# Films that contain calcium: surface energy, minimum direct gap and ionisation energy

Below are the surface energy, minimum direct gap and ionisation energy of 9 films that contain calcium. They were calculated with LDA. The program was SIESTA 5.4.2.

| crystal | crystal structure | film | surface energy (J/m²) | minimum direct gap (eV) | ionisation energy (eV) |
|---|---|---|---|---|---|
| CaSiGe(11-20) | R3m | 9.7 Å | 1.1 | 0.32 | 3.249 |
| Ca4SbPO(100) | I4mm | 9.1 Å | 1.0 | 0.64 | 2.449 |
| CaH2(110) | fluorite | 5.7 Å | 0.8 | 1.09 | 2.981 |
| CaBe2As2(11-20) | P-3m1 | 5.7 Å | 1.1 | 1.09 | 4.297 |
| CaTe(110) | rock salt | 15.6 Å | 0.8 | 1.31 | 4.165 |
| CaZn2Sb2(11-20) | P-3m1 | 4.4 Å | 0.7 | 1.72 | 4.737 |
| CaMgS2(10-10) | R-3m | 4.5 Å | 1.0 | 2.34 | 5.061 |
| Ca2SnO4(010) | Pbam | 9.7 Å | 1.6 | 2.72 | 5.360 |
| CaSO4(001) | Cmcm | 14.0 Å | 0.6 | 6.54 | 7.195 |

Crystals with a larger minimum direct gap mostly have a higher ionisation energy as well. Ca4SbPO(100) and CaSiGe(11-20) form an exception. Ca4SbPO(100) has the larger minimum direct gap of the two, with 0.64 eV against 0.32 eV. Its ionisation energy, however, is lower, with 2.449 eV against 3.249 eV.